# Computed density, c-axis product of resistivity and mean free path and basal-plane Drude plasma energy of crystals of space group I4/mmm that contain nickel

This record gives calculated density, c-axis product of resistivity and mean free path and basal-plane Drude plasma energy for 14 crystals of space group I4/mmm that contain nickel. The calculations were run in the unnamed code with r2SCAN.

| crystal | density (g/cm³) | c-axis product of resistivity and mean free path (×10⁻¹⁶ Ω m²) | basal-plane Drude plasma energy (eV) |
|---|---|---|---|
| InNi2Cu | 9.5 | 6.62 | 5.16 |
| ZrNi2Si2 | 6.5 | 7.13 | 4.67 |
| NiCu2Ag | 9.7 | 7.98 | 5.67 |
| YNi2Si2 | 5.9 | 8.42 | 4.59 |
| LaNi2Si2 | 6.4 | 10.78 | 4.35 |
| CaNi2Si2 | 4.7 | 11.28 | 5.57 |
| VNi3 | 8.7 | 11.35 | 3.90 |
| YNi2P2 | 6.4 | 12.70 | 4.03 |
| LaNi2P2 | 6.8 | 13.10 | 3.87 |
| SrNi2Ge2 | 6.5 | 14.40 | 5.43 |
| TaNi2 | 12.8 | 16.39 | 4.45 |
| NbNi3 | 9.3 | 17.85 | 4.57 |
| LaNi2B2C | 6.9 | 20.53 | 4.92 |
| BaNi2As2 | 6.7 | 29.47 | 5.24 |

The density and the c-axis product of resistivity and mean free path appeared unrelated for this set. A mean density of 5.9 g/cm³ was found for the 4 crystals that contain silicon, compared with 8.3 g/cm³ for the remainder.